## Crystals that contain carbon: calculated Young's modulus, elastic constant C13 and elastic constant C44

This table collects our MACE-MPA-0 results for the Young's modulus, elastic constant C13 and elastic constant C44 of 11 crystals that contain carbon. We run all calculations in MACE 0.3.16.

```json
[
  {"crystal": "Ge3C (P-6m2)", "Young's modulus (GPa)": 76, "C13 (GPa)": 39, "C44 (GPa)": 25.86},
  {"crystal": "EuZn2SeC (P3m1)", "Young's modulus (GPa)": 92, "C13 (GPa)": 56, "C44 (GPa)": 37.11},
  {"crystal": "Hf2AlC (P6_3/mmc)", "Young's modulus (GPa)": 234, "C13 (GPa)": 87, "C44 (GPa)": 97.86},
  {"crystal": "WSiC2 (R3m)", "Young's modulus (GPa)": 224, "C13 (GPa)": 123, "C44 (GPa)": 71.33},
  {"crystal": "Hf3Nb2C5 (R-3m)", "Young's modulus (GPa)": 474, "C13 (GPa)": 179, "C44 (GPa)": 206.69},
  {"crystal": "TaNbC (P3m1)", "Young's modulus (GPa)": 277, "C13 (GPa)": 167, "C44 (GPa)": 80.13},
  {"crystal": "Ti3Ta3Al2C4 (P-3m1)", "Young's modulus (GPa)": 316, "C13 (GPa)": 108, "C44 (GPa)": 127.96},
  {"crystal": "Si7GeC8 (P3m1)", "Young's modulus (GPa)": 371, "C13 (GPa)": 59, "C44 (GPa)": 125.92},
  {"crystal": "HfMo2CN2 (P-3m1)", "Young's modulus (GPa)": 260, "C13 (GPa)": 193, "C44 (GPa)": 78.34},
  {"crystal": "ZrTaSiC (P4/mmm)", "Young's modulus (GPa)": 250, "C13 (GPa)": 56, "C44 (GPa)": 63.85},
  {"crystal": "FeNiC2O6 (R-3)", "Young's modulus (GPa)": 129, "C13 (GPa)": 66, "C44 (GPa)": 34.72}
]
```

Crystals with a higher Young's modulus mostly have a higher elastic constant C44 as well. HfMo2CN2 and Hf2AlC go against this tendency. The Young's modulus of HfMo2CN2 is higher (260 GPa against 234 GPa), yet its elastic constant C44 is lower (78.34 GPa against 97.86 GPa). For the remaining crystals the mean Young's modulus is 217 GPa, while for the 3 that contain hafnium it is 323 GPa. Hf3Nb2C5 has the highest Young's modulus in the table, 474 GPa, and Ge3C has the lowest Young's modulus, 76 GPa.